## Computed maximum zone-centre phonon frequency without LO shift, Debye temperature and density of crystals that contain mercury

The values of maximum zone-centre phonon frequency without LO shift, Debye temperature and density in the table come from PBEsol calculations in VASP 6.6.1 on 10 crystals that contain mercury.

```
crystal            max. phonon at Γ, no LO shift (cm⁻¹)  elastic Debye temperature (K)  density (g/cm³)
Mg3HgSe2S2 (Pmm2)                                 355.8                          224.5             4.12
LiHgAs3O6 (R3)                                    828.0                          201.8             4.21
Mg2HgC3N6 (C2/m)                                 2075.7                          360.2             4.33
Mg3Hg2Te5 (I-4m2)                                 274.2                          156.8             5.45
ZnCdHgS3 (Imm2)                                   296.8                          224.2             5.70
CdHgS2 (R3m)                                      291.3                          186.6             6.22
ZnHg2S3 (I-4m2)                                   288.6                          203.8             6.70
Hg4TeS3 (P3m1)                                    272.0                          147.8             7.70
HgF2 (fluorite)                                   239.0                          184.2             9.28
LaTlHg2 (Heusler)                                 108.5                          125.0            12.07
```

Where the Debye temperature is higher, the maximum zone-centre phonon frequency without LO shift is usually higher too. An exception is ZnCdHgS3, whose Debye temperature of 224.2 K is higher than that of LiHgAs3O6 (201.8 K), while its maximum zone-centre phonon frequency without LO shift, 296.8 cm⁻¹, is lower than that of LiHgAs3O6, 828.0 cm⁻¹. Splitting the table, we find a mean Debye temperature of 247.2 K for the 3 crystals that contain magnesium and of 181.9 K for all others. Some of these crystals exist only on paper, and calculations like these do not reveal whether every one of them can be made.